**Calculated density of states near the Fermi level, Debye temperature and Fermi velocity for crystals that contain platinum**

The table below lists density of states near the Fermi level, Debye temperature and Fermi velocity for 7 crystals that contain platinum, all calculated with PBEsol in GPAW 26.7.0.

\begin{tabular}{lrrr}
\hline
crystal & DOS within 0.2 eV of the Fermi level (states/eV per atom) & elastic Debye temperature (K) & mean Fermi velocity (×10⁵ m/s) \\
\hline
In2Pt (antifluorite) & 0.376 & 202.1 & 11.51 \\
CuPtSb2 (P-3m1) & 0.349 & 220.4 & 7.71 \\
AuPt3 (Cu3Au type) & 1.046 & 232.2 & 4.03 \\
CdPt3 (Cu3Au type) & 0.969 & 245.3 & 4.01 \\
AgPt3 (Cu3Au type) & 0.886 & 267.8 & 4.32 \\
CuPt3 (Cu3Au type) & 0.812 & 285.4 & 4.04 \\
LiFePt2 (P4/mmm) & 0.748 & 294.2 & 3.61 \\
\hline
\end{tabular}

For In2Pt the Debye temperature is 202.1 K, the lowest in the set, whereas LiFePt2 reaches 294.2 K, the highest. Crystals with a higher Fermi velocity mostly have a lower Debye temperature, though not in every case. An exception shows up with AgPt3, whose Fermi velocity of 4.32 ×10⁵ m/s is higher than that of AuPt3 (4.03 ×10⁵ m/s). Its Debye temperature, 267.8 K, is nonetheless higher than the 232.2 K of AuPt3.